## Elastic constant C13, mean nearest-neighbour distance and elastic constant C44 computed for crystals of space group P4/mmm

Quantum ESPRESSO was used to calculate elastic constant C13, mean nearest-neighbour distance and elastic constant C44 at the PBEsol level for 13 crystals of space group P4/mmm, and the table reports the values obtained.

| crystal | C13 (GPa) | mean nearest-neighbour distance (Å) | C44 (GPa) |
|---|---|---|---|
| ZnNiPt2 | 194 | 2.624 | 106.5 |
| Al2RhIr | 181 | 2.582 | 129.3 |
| FePd3 | 164 | 2.634 | 104.3 |
| Ga2CoRu | 164 | 2.511 | 115.4 |
| TaNbMo2 | 155 | 2.763 | 72.0 |
| ScGaN2 | 133 | 2.179 | 155.6 |
| HfNbN2 | 125 | 2.218 | 112.7 |
| Mg2ZnCdO4 | 113 | 2.200 | 86.5 |
| TiAl | 91 | 2.796 | 121.3 |
| Ca2MgSbN | 39 | 2.477 | 66.6 |
| Tl2BrCl | 20 | 3.330 | 10.8 |
| CsN3 | 11 | 1.699 | 1.5 |
| K2CuBr4 | 8 | 2.673 | 7.2 |

The highest elastic constant C44 in the table belongs to ScGaN2 (155.6 GPa), the lowest to CsN3 (1.5 GPa). In general, where the elastic constant C13 is higher, the elastic constant C44 is higher too. ZnNiPt2 and ScGaN2 deviate from this tendency. ZnNiPt2 has the higher elastic constant C13 of the two (194 GPa against 133 GPa), yet its elastic constant C44 is lower than that of ScGaN2 (106.5 GPa against 155.6 GPa).